### Density and volume per atom calculated for crystals of space group I4/mmm

Listed below are the density and volume per atom of 19 crystals of space group I4/mmm. The values were calculated with VASP at the PBE level. Mean atomic masses were obtained from the formulae rather than from the calculations.

```
crystal  density (g/cm³)  volume per atom (Å³)  mean atomic mass (u)
Mg5SiN2              2.1                  17.5                 22.20
Sr2Cl                3.1                  37.8                 70.23
Ga2Cl                3.4                  28.8                 58.30
Sr2NbH4              3.6                  17.7                 38.88
Cs3S                 4.0                  45.2                107.70
Sc3Hf                5.5                  23.7                 78.34
Ga2SnO2              5.7                  16.9                 58.03
Cd4SbO               5.7                  28.4                 97.90
Zn2Sn5N              6.4                  23.9                 92.29
Cd2TeO               7.6                  20.1                 92.10
LaNb2N2              7.9                  14.8                 70.55
Hg3Te                9.7                  31.1                182.34
Cu2Rh               10.0                  12.8                 76.67
TaC2                11.4                   9.9                 68.32
Hf3Be               11.9                  19.0                136.12
Pd4Pt               12.6                  16.4                124.15
TaRu2               13.5                  15.7                127.70
ScOs3               16.6                  15.4                153.91
TlRe3               19.3                  16.4                190.75
```

The densities range from 2.1 g/cm³ for Mg5SiN2 to 19.3 g/cm³ for TlRe3. A broad positive correlation between mean atomic mass and density is observed, with a higher mean atomic mass mostly going together with a higher density. An exception is provided by Cs3S and TaC2: Cs3S has the higher mean atomic mass (107.70 u against 68.32 u), yet its density is lower (4.0 g/cm³ against 11.4 g/cm³). Although the atoms of Cs3S are heavier than those of TaC2, a lower density is obtained for Cs3S, because they take up more room (45.2 Å³ against 9.9 Å³ per atom).